**Outward shift of the neighbours, maximum shift of a host atom and defect formation energy for a set of point defects in crystals that contain lithium**

Here we compare 10 point defects in crystals that contain lithium. For each one the table gives the outward shift of the neighbours, maximum shift of a host atom and defect formation energy. The values come from r2SCAN calculations in VASP.

```
crystal    crystal structure                                      defect  mean outward shift of neighbours (Å)  max. shift of a host atom (Å)  defect formation energy (eV)
LiHS                  Pmc2_1   S vacancy (site 1 of 2), cell of 23 atoms                                  -1.5                          1.459                           2.6
Li2Ga                   Cmcm  Li vacancy (8-fold site), cell of 35 atoms                                  -0.3                          0.681                           0.2
LiCu3                 I4/mmm                Li vacancy, cell of 31 atoms                                   0.0                          0.046                           1.3
Li3In                 I4/mmm  Li vacancy (site 2 of 2), cell of 31 atoms                                   0.0                          0.076                           1.0
LiHg3               P6_3/mmc                Li vacancy, cell of 23 atoms                                   0.0                          0.060                           0.2
LiNbO3                   R3c         Nb-on-Li antisite, cell of 40 atoms                                   0.0                          0.131                           2.8
Li2GePbS4              I-42m                Li vacancy, cell of 31 atoms                                   0.0                          0.256                           3.6
LiMgAs          half-Heusler                Mg vacancy, cell of 23 atoms                                   0.1                          0.115                           3.7
Li2S            antifluorite                Li vacancy, cell of 47 atoms                                   0.1                          0.176                           1.4
Ba2Li2CS               P-6m2                 C vacancy, cell of 23 atoms                                   0.6                          0.586                           0.2
```

The outward shift of the neighbours neither rises nor falls in any clear way with the defect formation energy here.